We look at the Fermi velocity, density, band gap and lattice parameter a of 8 crystals with the rock-salt structure. The numbers are calculated, not measured. The method is PBEsol+D3(BJ), and the program is GPAW.

| crystal | mean Fermi velocity (×10⁵ m/s) | density (g/cm³) | band gap (eV) | a (Å) |
|---|---|---|---|---|
| LuBi | 8.1 | 11.563 | 0.000 | 6.042 |
| InSb | 10.3 | 7.507 | 0.000 | 5.938 |
| BP | 10.8 | 3.607 | 0.000 | 4.253 |
| GeC | 7.0 | 7.038 | 0.000 | 4.307 |
| ZnSe | 5.3 | 6.809 | 0.000 | 5.203 |
| AgF | 2.2 | 7.446 | 0.000 | 4.837 |
| LaS | 7.4 | 5.989 | 0.000 | 5.745 |
| SnSb | 14.1 | 7.401 | 0.000 | 5.998 |

The density and the lattice parameter a tend to go together. A higher density mostly comes with a larger lattice parameter a. An exception appears with GeC and LaS. Of the two, GeC has the higher density: 7.038 g/cm³ versus 5.989 g/cm³. Its lattice parameter a, however, is smaller: 4.307 Å versus 5.745 Å. AgF and SnSb are a useful pair. They share nearly the same density (7.446 g/cm³ and 7.401 g/cm³). Yet their lattice parameter a is clearly different (4.837 Å and 5.998 Å). PBEsol+D3(BJ) tends to give band gaps below the measured values.